The table lists surface energy and mean nearest-neighbour distance for 12 films that contain sulfur, all calculated with Stillinger-Weber in LAMMPS.

```
crystal	crystal structure	film	surface energy (J/m²)	mean nearest-neighbour distance (Å)
Zn2CdS3(100)	I-4m2	7.9 Å	1.081	2.372
Zn2SeS(11-20)	P3m1	9.7 Å	1.043	2.383
ZnS(10-10)	wurtzite	6.6 Å	1.034	2.339
CdZnS2(11-20)	R3m	8.0 Å	1.013	2.386
Zn4CdSe4S(100)	Imm2	8.0 Å	0.942	2.434
Zn5TeSe2S2(100)	I-4m2	8.1 Å	0.938	2.424
ZnCd2SeS2(010)	Imm2	12.2 Å	0.929	2.438
CdS(11-20)	wurtzite	10.3 Å	0.919	2.526
Cd2SeS(11-20)	R3m	8.4 Å	0.837	2.549
Cd3TeSeS(010)	Cm	8.7 Å	0.724	2.596
CdHgS2(100)	Pna2_1	14.3 Å	0.684	2.529
HgS(110)	zinc blende	12.5 Å	0.662	2.537
```

At the top of the range sits Zn2CdS3(100), with a surface energy of 1.081 J/m². HgS(110) is at the bottom with 0.662 J/m². On the whole, mean nearest-neighbour distance and surface energy move in opposite directions. Where the mean nearest-neighbour distance is larger, the surface energy is mostly lower.

An exception is Cd2SeS(11-20) against CdHgS2(100). Its mean nearest-neighbour distance is larger (2.549 Å against 2.529 Å), yet its surface energy is higher (0.837 J/m² against 0.684 J/m²). Similar mean nearest-neighbour distance does not mean similar surface energy here. CdS(11-20) (2.526 Å) and CdHgS2(100) (2.529 Å) reach 0.919 J/m² and 0.684 J/m² respectively.